# Table of lattice parameter a and density for crystals with the rock-salt structure

The following table covers 11 crystals with the rock-salt structure. The lattice parameter a and density given there were calculated in VASP 6.6.1 with LDA. I should add that the mean atomic mass comes from the formula, not from the calculations.

```
crystal	mean atomic mass (u)	a (Å)	density (g/cm³)
LuBi	192.0	6.07	11.4
ZnBi	137.2	5.70	9.9
InSb	118.3	5.98	7.3
HfN	96.2	4.46	14.4
CuI	95.2	5.53	7.5
InAs	94.9	5.61	7.2
KI	83.0	6.83	3.5
InP	72.9	5.42	6.1
SrO	51.8	5.08	5.3
NaB	16.9	5.20	1.6
BN	12.4	3.46	4.0
```

Crystals with a higher mean atomic mass tend, on the whole, to have a higher density as well. For ZnBi and HfN the tendency is reversed. The mean atomic mass is 137.2 u for ZnBi and 96.2 u for HfN, while the density is 9.9 g/cm³ and 14.4 g/cm³, so that the density of ZnBi is lower despite its higher mean atomic mass.

ZnBi is less dense than HfN even though its atoms are heavier. The reason is that they take up more room, with a volume per atom of 23.1 Å³ against 11.1 Å³. HfN and CuI have nearly the same mean atomic mass (96.2 u and 95.2 u) but clearly different values of density (14.4 g/cm³ and 7.5 g/cm³). The series InP 6.1 g/cm³, InAs 7.2 g/cm³, InSb 7.3 g/cm³ varies a single element down its group, and the density grows with each step.

LDA usually gives volumes slightly smaller than measured, and so densities that are slightly too high.